# Distance to the site's neighbours and change in volume per atom of point defects in crystals that contain germanium

The table below gives the distance to the site's neighbours and change in volume per atom of 8 point defects in crystals that contain germanium, calculated with r2SCAN in the unnamed plane-wave code.

| crystal | crystal structure | defect | mean distance to neighbours (Å) | change in volume (%) |
|---|---|---|---|---|
| Na2Ge3P3 | C2/m | Mg-doped, cell of 32 atoms | 3.30 | −1.0 |
| Ga4GeSb2Se | I-42m | Sn-doped, cell of 40 atoms | 2.59 | 0.0 |
| Cu2HgGeS4 | I-42m | In-doped, +1.5% biaxial strain in the (001) plane, cell of 32 atoms | 2.54 | 0.4 |
| Ge | P6_3/mmc | Zn-doped, cell of 32 atoms | 2.43 | −0.1 |
| MgGeO3 | R-3 | P-doped, cell of 40 atoms | 2.29 | 4.7 |
| SiGe2Sn | P-4m2 | C-doped, cell of 32 atoms | 2.14 | −3.8 |
| GeO2 | Pbcn | Li-doped, cell of 24 atoms | 2.00 | 2.0 |
| Cu2GeS3 | Imm2 | N-doped, cell of 30 atoms | 1.90 | −3.0 |

At 3.30 Å, the distance to the site's neighbours of Mg-doped Na2Ge3P3 exceeds that of every other entry, and at 1.90 Å, the distance to the site's neighbours of N-doped Cu2GeS3 is below all the rest. No clear relationship between the change in volume per atom and the distance to the site's neighbours emerges from this table.